Crystals of space group Pmm2: volume per atom and Fermi velocity

For 13 crystals of space group Pmm2, the volume per atom and Fermi velocity were calculated with PBEsol, using GPAW 26.7.0, and are collected in the table that follows. Unlike the other columns, the mean atomic mass is not calculated but obtained from the formula of each crystal.

| crystal | volume per atom (Å³) | mean Fermi velocity (×10⁵ m/s) | mean atomic mass (u) |
|---|---|---|---|
| CrMoC2 | 9.164 | 4.025 | 42.99 |
| HfNbN2 | 11.145 | 3.374 | 74.85 |
| Ni2PdPt | 12.776 | 2.066 | 104.72 |
| RhRu3 | 13.378 | 5.143 | 101.53 |
| CoCuAg2 | 13.984 | 2.700 | 84.55 |
| TaNbSiC | 14.224 | 2.888 | 78.49 |
| AlBSbN | 14.350 | 7.176 | 43.39 |
| AgIrW2 | 15.147 | 3.924 | 166.94 |
| InFePN | 15.169 | 3.707 | 53.91 |
| Ge2SnAs | 20.827 | 9.606 | 84.72 |
| CdCuSeS | 21.990 | 3.314 | 71.75 |
| LuZrHf2 | 22.911 | 2.858 | 155.79 |
| AlBiAsP | 27.121 | 5.524 | 85.46 |

Among these crystals, Ge2SnAs has the highest Fermi velocity and Ni2PdPt the lowest. No clear tendency links the mean atomic mass with the Fermi velocity in this set of crystals. It should be borne in mind that calculations of this kind do not show whether all of these crystals can be made. Some of them exist only on paper.